## Calculated minimum optical phonon frequency, density, maximum zone-centre phonon frequency without LO shift and volume per atom for crystals of space group R-3m that contain oxygen

Using MACE with MACE-MPA-0+D3(BJ), I calculated the minimum optical phonon frequency, density, maximum zone-centre phonon frequency without LO shift and volume per atom of 14 crystals of space group R-3m that contain oxygen, as listed below.

```
crystal,min. optical phonon at Γ (cm⁻¹),density (g/cm³),"max. phonon at Γ, no LO shift (cm⁻¹)",volume per atom (Å³)
Cs2HgS2O6,61,5.061,825,18.69
Cs2CdS2O6,72,4.451,847,18.26
Cs2ZnS2O6,76,4.321,848,17.16
Cs2MgS2O6,86,4.050,854,16.78
Ba2ZnB2O6,36,5.365,1149,12.88
YAl2CNO,90,4.232,737,12.09
AlGaAu2O4,56,9.809,642,11.74
LuAl2CNO,68,6.441,743,11.64
Al2AsCNO,-74,4.145,733,11.41
Zr3HfO8,81,7.218,660,11.12
ZrHf3O8,78,9.621,661,10.85
CoAgO2,-49,7.700,490,10.72
Zn3CdO4,79,7.223,510,10.71
LiCoO2,200,4.915,558,8.27
```

In terms of volume per atom, Cs2HgS2O6 was at the top with 18.69 Å³ and LiCoO2 at the bottom with 8.27 Å³. There was a general tendency for a larger volume per atom to go with a higher maximum zone-centre phonon frequency without LO shift. This did not hold for Cs2HgS2O6 compared with Ba2ZnB2O6. With a larger volume per atom of 18.69 Å³ against 12.88 Å³, Cs2HgS2O6 still had a lower maximum zone-centre phonon frequency without LO shift, 825 cm⁻¹ against 1149 cm⁻¹. With only one element replaced by the next one down its group, the volume per atom went up each time (Cs2ZnS2O6 17.16 Å³, Cs2CdS2O6 18.26 Å³, Cs2HgS2O6 18.69 Å³). I split the table into the 4 crystals that contain sulfur and the remainder. The mean volume per atom was 17.72 Å³ for the first group and 11.14 Å³ for the second. The table of phonon frequencies used negative values to mark imaginary frequencies. A structure with one of these was not stable as it stood.